**Point defects in crystals that contain niobium compared by distance to the site's neighbours and change in volume per atom**

This table covers 15 point defects in crystals that contain niobium. It shows distance to the site's neighbours and change in volume per atom. Each value is a PBEsol result from VASP.

| crystal | crystal structure | defect | mean distance to neighbours (Å) | change in volume (%) |
|---|---|---|---|---|
| HfNbO4 | P-4m2 | Ta-doped, cell of 24 atoms | 1.9085 | 0.6 |
| TiNbO4 | Imm2 | 6.25% N | 1.9501 | -0.4 |
| Ta2NbSbO10 | Cm | 10% N | 1.9907 | -1.0 |
| Ba2NbFeO6 | Fm-3m | Ta-doped, cell of 40 atoms | 1.9945 | 0.1 |
| K2NbSbO6 | Amm2 | 8.33% N | 2.0259 | 1.0 |
| Hf2Ti3NbN6 | C2/m | 8.33% C | 2.1766 | 0.6 |
| HfTaNbC3 | Imm2 | 6.67% N | 2.2761 | -0.3 |
| Nb2WMoO8 | Pmmm | 6.25% As | 2.2984 | 5.7 |
| NbB2 | P6/mmm | Ti-doped, +1.2% biaxial strain in the (0001) plane, cell of 24 atoms | 2.4080 | -0.6 |
| Ta2Nb2P3N | C2 | 16.7% Si | 2.4665 | 1.0 |
| NbP | I4_1md | Sn-doped, cell of 36 atoms | 2.6710 | 1.7 |
| KNbO3 | R3m | Cd-doped, cell of 35 atoms | 2.7933 | -1.4 |
| NbCr2 | cubic Laves | 25% Ta | 2.8745 | -0.1 |
| TaNbP4 | Cm | Sn-doped, cell of 36 atoms | 2.8822 | 1.4 |
| Nb3Sb | Pm-3n | Ta-doped, cell of 32 atoms | 3.0406 | 0.0 |

Nb2WMoO8 with 6.25% As has the largest change in volume per atom in the table, at 5.7 %. Cd-doped KNbO3 has the smallest change in volume per atom, at -1.4 %. Distance to the site's neighbours and change in volume per atom do not follow each other in any clear way in this set.